Calculations with r2SCAN in VASP 6.6.1 gave the longitudinal speed of sound and formation energy listed here for 9 crystals of two elements.

| crystal | longitudinal speed of sound (km/s) | formation energy (eV/atom) |
|---|---|---|
| Mg2C (antifluorite) | 9.312 | 0.106 |
| ScS (rock salt) | 7.139 | -2.115 |
| Ge5C3 (P-43m) | 6.978 | 0.569 |
| SiGe (R-3m) | 6.588 | 0.018 |
| GaRu (CsCl type) | 5.895 | -0.324 |
| ZrRu (CsCl type) | 5.820 | -0.737 |
| IrO2 (I4_1/amd) | 5.581 | -0.629 |
| PtS (rock salt) | 4.298 | -0.049 |
| Ag2Te (Cmce) | 3.092 | -0.054 |

For longitudinal speed of sound, the extremes were Mg2C at 9.312 km/s and Ag2Te at 3.092 km/s. In this set, the formation energy did not follow the longitudinal speed of sound in any recognisable pattern.